# Values of gap between filled and empty levels, defect formation energy and outward shift of the neighbours in point defects in crystals that contain tin

The table below lists the gap between filled and empty levels, defect formation energy and outward shift of the neighbours of 13 point defects in crystals that contain tin, all calculated with r2SCAN+rVV10 in the unnamed code.

```
crystal,crystal structure,defect,gap between filled and empty levels (eV),defect formation energy (eV),mean outward shift of neighbours (Å)
PtSn3Se8,P-3m1,"Se vacancy (site 3 of 4), cell of 35 atoms",0.00,2.30,0.0
SnC,P6_3mc,"Sn-on-C antisite (site 1 of 3), cell of 48 atoms",0.00,4.92,0.3
CdSn5S6,Pm,"Sn vacancy (site 4 of 5), cell of 23 atoms",0.00,1.47,0.2
Si4Ge5Sn,I-4m2,"Ge vacancy (site 1 of 3), cell of 29 atoms",0.00,1.47,-0.6
SnPb5Se2S4,Cmmm,"S-on-Pb antisite (site 3 of 3), cell of 24 atoms",0.00,2.99,0.1
MgSn2Pb2Se5,Imm2,"Sn vacancy (site 2 of 2), cell of 29 atoms",0.02,0.86,0.1
ZrSnS4,P2/m,"Sn-on-S antisite (next to 2 Sn and 1 Zr), cell of 24 atoms",0.02,1.45,0.1
PtSnS4,P2/m,"Sn vacancy, cell of 23 atoms",0.08,5.43,0.0
Ge2Sn2Se3S,Pm,"Ge vacancy (site 2 of 4), cell of 31 atoms",0.10,1.39,0.1
Si3Ge5Sn2,Imm2,"Ge-on-Si antisite (site 1 of 2), cell of 30 atoms",0.43,-0.02,0.0
HfSn2SeS5,P3m1,"Hf-on-Sn antisite (next to 6 S), cell of 36 atoms",0.56,-3.27,0.0
Ge2SnO6,C2,"O vacancy (site 3 of 3), cell of 35 atoms",3.06,3.43,-0.2
BaSnP2O8,C2/m,"O vacancy (site 2 of 3), cell of 35 atoms",4.17,4.27,-0.2
```

Knowing the gap between filled and empty levels of a crystal in this set says little about its defect formation energy. Of all the entries, the Sn vacancy in PtSnS4 reaches the highest defect formation energy (5.43 eV), while the Hf-on-Sn antisite in HfSn2SeS5 has the lowest defect formation energy (-3.27 eV).

The defects considered here are neutral. Their energies are given for atoms exchanged with the pure elements.